# Computed work function and surface energy of films with (11-20) faces

The following table holds the work function and surface energy of 12 films with (11-20) faces. All values come from calculations with PBEsol in VASP.

\begin{tabular}{lrrrr}
\hline
crystal & crystal structure & film & work function (eV) & surface energy (J/m²) \\
\hline
Tl(11-20) & hcp & 5.2 Å & 3.80 & 0.426 \\
BaPtSb(11-20) & P-6m2 & 9.1 Å & 3.53 & 0.803 \\
Ga2InCuO4(11-20) & P-6m2 & 7.5 Å & 4.47 & 1.170 \\
CuAg(11-20) & R-3m & 5.5 Å & 4.40 & 1.327 \\
FePdSi4(11-20) & R-3m & 5.6 Å & 4.87 & 1.588 \\
HfNbCN(11-20) & P-6m2 & 7.4 Å & 3.18 & 1.853 \\
ZrHf(11-20) & WC type & 7.9 Å & 3.19 & 1.925 \\
LiMoO2(11-20) & R-3m & 4.1 Å & 3.05 & 1.925 \\
VSiC2(11-20) & R3m & 4.6 Å & 4.80 & 2.303 \\
Hf4Al2CN(11-20) & P-3m1 & 4.8 Å & 3.66 & 2.379 \\
CoNi(11-20) & WC type & 3.7 Å & 4.67 & 2.863 \\
HfMoCN(11-20) & P3m1 & 8.9 Å & 4.07 & 2.931 \\
\hline
\end{tabular}

For these crystals, knowing the work function tells us little about the surface energy.